On the density and volume per atom of crystals of space group P6/mmm

Calculations with PBE in the unnamed plane-wave code provide the density and volume per atom of the 6 crystals of space group P6/mmm gathered in the table below. The mean atomic mass in the table is not a result of the calculations but follows directly from the chemical formula.

\begin{tabular}{lrrr}
\hline
crystal & density (g/cm³) & mean atomic mass (u) & volume per atom (Å³) \\
\hline
InAs & 6.793 & 95 & 23.19 \\
Ga2S & 5.090 & 57 & 18.65 \\
Si3Ge2 & 4.439 & 46 & 17.17 \\
ZrAl3B3N & 3.697 & 27 & 12.27 \\
RbAgS2 & 2.651 & 64 & 40.32 \\
Si8N & 2.566 & 27 & 17.16 \\
\hline
\end{tabular}

The largest volume per atom in the table belongs to RbAgS2 and the smallest to ZrAl3B3N, the two values being 40.32 Å³ and 12.27 Å³. The volume per atom broadly follows the mean atomic mass, so that crystals whose mean atomic mass is higher tend to have a volume per atom that is larger too. Compare InAs and RbAgS2. Although the mean atomic mass of InAs is higher (95 u against 64 u), its volume per atom (23.19 Å³) is smaller than the 40.32 Å³ of RbAgS2.